## Density and net spin moment per atom for a set of crystals that contain vanadium

Calculations with PBEsol, carried out in VASP, provide the density and net spin moment per atom of the 17 crystals that contain vanadium listed in the table below. Whereas the other quantities were calculated, the mean atomic mass is fixed by the chemical formula.

```
crystal            density (g/cm³)  mean atomic mass (u)  net moment per atom (μB)
VAl6GaO12 (R3)                 4.4                 23.73                      0.10
Li3NbV3O8 (C2/m)               4.6                 26.30                      0.12
V2SiSnO8 (Imm2)                5.3                 31.39                      0.17
LiScVS4 (P2/m)                 3.1                 33.01                      0.14
NbVO4 (C2/c)                   5.9                 34.64                      0.33
Ti2TaVO8 (Cmm2)                5.9                 37.97                      0.17
TiV2WO8 (P2)                   6.2                 38.47                      0.33
V3WO8 (Cmmm)                   6.4                 38.72                      0.37
HfVO4 (P2_1/c)                 7.4                 48.90                      0.17
BaVSO2 (Pmm2)                  4.9                 50.47                      0.16
ZrHfV2N4 (P4/mmm)              8.6                 53.45                      0.23
BiVO4 (P-4m2)                  8.2                 53.99                      0.12
Ba6VSiO10 (I-42m)              5.8                 59.06                      0.06
Ta2VN3 (Immm)                 12.7                 75.81                      0.14
EuVSe4 (I4_1/amd)              5.1                 86.46                      1.02
VNiPt (P4/mmm)                11.6                101.57                      0.22
HfV (WC type)                 10.8                114.72                      0.55
```

A tendency can be observed for the mean atomic mass to be higher in crystals whose density is higher, though not without exceptions. V3WO8 departs from this tendency: its density is higher than that of EuVSe4 (6.4 g/cm³ against 5.1 g/cm³), yet its mean atomic mass is lower (38.72 u against 86.46 u). Despite having heavier atoms, EuVSe4 is less dense than V3WO8. Density being the ratio of mean atomic mass to volume per atom, the explanation lies in the volumes: each atom of EuVSe4 takes up 28.0 Å³, while each atom of V3WO8 takes up 10.1 Å³. The 11 crystals that contain oxygen have a mean density of 5.9 g/cm³, against 8.7 g/cm³ for the remaining crystals. Of the crystals in the table, Ta2VN3 has the highest density (12.7 g/cm³) and LiScVS4 the lowest (3.1 g/cm³).